The table lists 11 crystals that contain gold with their Poisson's ratio, transverse speed of sound and shear modulus. All values were calculated with PBEsol in the unnamed code.

\begin{tabular}{lrrrr}
\hline
crystal & structure & Poisson's ratio & transverse speed of sound (km/s) & shear modulus (GPa) \\
\hline
LaAuSb2 & P4/nmm & 0.302 & 1.89 & 34.07 \\
Sc4Au4Ge3Sn & P-43m & 0.310 & 2.28 & 46.14 \\
Ag2AuPd & P-6m2 & 0.373 & 1.78 & 42.04 \\
RbAuIBr2 & P-1 & 0.342 & 0.96 & 5.03 \\
RbAuI2Br & P-1 & 0.348 & 0.90 & 4.44 \\
Zr4AgAu & P4/mmm & 0.341 & 2.19 & 43.45 \\
AgAu3 & Cu3Au type & 0.412 & 1.33 & 30.23 \\
In3Au & Pmm2 & 0.452 & 0.76 & 5.79 \\
Rb2CuAuO2 & C2/m & 0.339 & 1.21 & 7.53 \\
Ni7Au & Fm-3m & 0.315 & 2.88 & 92.48 \\
ScGaAu & P6\_3mc & 0.304 & 2.22 & 47.78 \\
\hline
\end{tabular}

Crystals with a higher Poisson's ratio tend to have a lower transverse speed of sound. The rule is not strict. Compare Ni7Au and LaAuSb2. The Poisson's ratio of Ni7Au is higher, at 0.315 against 0.302. Yet its transverse speed of sound is higher: 2.88 km/s against 1.89 km/s.

The same holds for Ag2AuPd and RbAuIBr2. The Poisson's ratio of Ag2AuPd is 0.373, and that of RbAuIBr2 is 0.342. Thus Ag2AuPd has the higher Poisson's ratio. Its transverse speed of sound of 1.78 km/s is nevertheless higher than the 0.96 km/s of RbAuIBr2. Of all entries, In3Au has the highest Poisson's ratio (0.452). At the other end stands LaAuSb2, with 0.302. A caution is in order. Calculations like these do not establish that each crystal can be made, and some exist only on paper.